For this part of the work we calculated the maximum gap near the Fermi level and substitution energy of 6 point defects in crystals that contain nitrogen, using rev-vdW-DF2 as implemented in VASP, and the results are collected in the table below.

| crystal | crystal structure | defect | max. gap near the Fermi level (eV) | substitution energy (eV) |
|---|---|---|---|---|
| H6C6Br3N | P2_1/m | I-doped, cell of 32 atoms | 3.4 | 0.284 |
| BN | Fmm2 | O-doped, +0.75% biaxial strain in the (010) plane, cell of 24 atoms | 3.0 | 1.028 |
| AlBN2 | Cm | O-doped, cell of 32 atoms | 2.5 | -0.180 |
| AlB3N4 | Pm | Hg-doped, cell of 32 atoms | 1.6 | 6.486 |
| BSbN2 | P-3m1 | C-doped, cell of 32 atoms | 0.8 | 3.387 |
| ReNCl4 | I4 | Mo-doped, cell of 24 atoms | 0.7 | -0.019 |

Among these crystals, I-doped H6C6Br3N has the largest maximum gap near the Fermi level, at 3.4 eV, while Mo-doped ReNCl4 has the smallest, at 0.7 eV. We see no clear relation between the maximum gap near the Fermi level and the substitution energy in this table.

Each defect is treated as neutral, and its energy is calculated for atoms exchanged with the pure elements.